We calculated the ionisation energy and electron affinity of 7 films with (110) faces with LDA, using Quantum ESPRESSO, and list them in the following table. All calculations used structures relaxed beforehand with r2SCAN.

\begin{tabular}{lrrrr}
\hline
crystal & crystal structure & film & ionisation energy (eV) & electron affinity (eV) \\
\hline
GeO2(110) & I-42d & 9.0 Å & 8.4 & 6.10 \\
HgSe(110) & zinc blende & 17.4 Å & 5.5 & 5.40 \\
ZnO(110) & zinc blende & 11.3 Å & 6.3 & 5.22 \\
SiO2(110) & C222\_1 & 13.1 Å & 7.1 & 5.12 \\
Si2GeC(110) & I-42d & 8.8 Å & 5.0 & 4.94 \\
In2SbAs(110) & I-42d & 11.2 Å & 4.9 & 4.40 \\
MgTe2(110) & Pa-3 & 12.4 Å & 5.0 & 4.12 \\
\hline
\end{tabular}

A higher ionisation energy mostly goes with a larger electron affinity, though not in every case. Exceptions exist. One is SiO2(110), whose ionisation energy of 7.1 eV is higher than the 5.5 eV of HgSe(110), while its electron affinity of 5.12 eV is smaller than the 5.40 eV of HgSe(110).